**Crystals of space group P1 that contain fluorine: band gap on the k-point mesh and lattice parameter a**

Using VASP 6.6.1 and PBE+U, I worked out the band gap on the k-point mesh and lattice parameter a of 13 crystals of space group P1 that contain fluorine. The results are gathered in the table. Zero stands for any gap under 0.1 eV. The mean atomic mass in the table follows from the formula alone, not from any calculation.

| crystal | gap on the k-point mesh (eV) | mean atomic mass (u) | a (Å) |
|---|---|---|---|
| RbZn3CoF9 | 2.70 | 36.5 | 7.31 |
| Co3Bi4O6F6 | 2.49 | 64.4 | 7.17 |
| Na4VF7 | 2.69 | 23.0 | 6.66 |
| Al2FeO4F | 2.26 | 24.1 | 6.55 |
| Cs4CaCo3F12 | 3.40 | 48.8 | 6.35 |
| Li2MnAg3F8 | 0.92 | 38.9 | 5.97 |
| RbCrF5 | 1.81 | 33.2 | 5.65 |
| NaNiAg2F6 | 0.00 | 41.1 | 5.63 |
| NaSrCoF6 | 2.13 | 31.5 | 5.54 |
| TiV2Ag6F18 | 1.36 | 42.2 | 5.38 |
| V2Mn2O3F9 | 0.89 | 26.9 | 5.24 |
| NaLi3V2F12 | 2.07 | 20.8 | 5.11 |
| Li6V2MnF18 | 1.64 | 20.0 | 4.69 |

The band gap on the k-point mesh and the lattice parameter a largely move in step: the larger the one, the larger the other, as a rule. NaLi3V2F12 and Li2MnAg3F8 break the pattern. With 2.07 eV, NaLi3V2F12 has the larger band gap on the k-point mesh (against 0.92 eV for Li2MnAg3F8), while its lattice parameter a of 5.11 Å is smaller than the 5.97 Å of Li2MnAg3F8. Of all the crystals in the table, Cs4CaCo3F12 has the largest band gap on the k-point mesh, 3.40 eV. The smallest band gap on the k-point mesh, 0.00 eV, belongs to NaNiAg2F6.